**Films that contain magnesium, with calculated band gap, ionisation energy and mean nearest-neighbour distance**

This table lists the band gap, ionisation energy and mean nearest-neighbour distance of 8 films that contain magnesium. All values were calculated with PBEsol in VASP.

| crystal | crystal structure | film | band gap (eV) | ionisation energy (eV) | mean nearest-neighbour distance (Å) |
|---|---|---|---|---|---|
| CaLi4MgSi2(11-20) | R3m | 9.0 Å | 0.187 | 3.452 | 2.64 |
| Mg2Sn(110) | antifluorite | 4.8 Å | 0.538 | 3.839 | 2.88 |
| MgCd3O4(010) | Amm2 | 13.0 Å | 0.542 | 5.572 | 2.06 |
| Mg3TeSeS(100) | Imm2 | 6.4 Å | 2.099 | 5.442 | 2.51 |
| Mg3ZnS4(11-20) | P-6m2 | 6.3 Å | 2.259 | 5.677 | 2.38 |
| MgCd2C3N6(010) | C2/m | 15.5 Å | 2.310 | 4.955 | 1.49 |
| Mg2SiGeO6(100) | – | 10 Å, Ge at the surface | 2.665 | 6.677 | 1.81 |
| MgF2(001) | rutile | 13.7 Å | 6.101 | 7.807 | 1.94 |

- Across the table, a larger band gap tends to go with a higher ionisation energy.
- Compare MgCd2C3N6(010) with MgCd3O4(010). Although MgCd2C3N6(010) has the larger band gap (2.310 eV, against 0.542 eV), its ionisation energy of 4.955 eV is lower than the 5.572 eV of MgCd3O4(010).
- The band gap ranges from 0.187 eV for CaLi4MgSi2(11-20) to 6.101 eV for MgF2(001).